### Calculated values of maximum atomic spin moment and density of states near the Fermi level, films with (100) faces

For 13 films with (100) faces, the maximum atomic spin moment and density of states near the Fermi level were calculated with PBEsol in the unnamed plane-wave code. The results are given below.

```
crystal,crystal structure,film,max. spin moment of an atom (μB),DOS within 0.2 eV of the Fermi level (states/eV per atom)
VO2(100),rutile,4.5 Å,0.8,0.391
Co3PdRu3Si3Ge2(100),–,"14 Å, Pd at the surface",1.2,0.778
FeP(100),Pnma,5.1 Å,1.3,0.703
CoRh2Ru(100),–,"8 Å, Ru at the surface",1.4,1.527
CoNiRu(100),P2_1/m,8.7 Å,1.4,1.583
Co3B(100),Pnma,7.6 Å,1.6,0.997
CaFe2As2(100),I4/mmm,7.9 Å,1.7,0.807
MnP(100),–,"10 Å, P at the surface",1.9,0.812
FeCo8(100),I4/mmm,11.1 Å,2.6,1.133
MnFe5(100),P2/m,4.8 Å,2.6,1.039
CrNi3(100),I4/mmm,6.9 Å,2.6,1.272
MnCo2WP2(100),Pmn2_1,5.3 Å,2.9,0.994
Mn3Co3Cl2F10(100),–,"10 Å, Cl at the surface",4.1,0.494
```

Of the crystals in the table, CoNiRu(100) has the highest density of states near the Fermi level, at 1.583 states/eV per atom, and VO2(100) has the lowest density of states near the Fermi level, at 0.391 states/eV per atom. Sorting by maximum atomic spin moment does not produce any recognizable order in the density of states near the Fermi level. Of the crystals listed, 3 contain ruthenium. Their mean density of states near the Fermi level is 1.296 states/eV per atom, while the others average 0.864 states/eV per atom.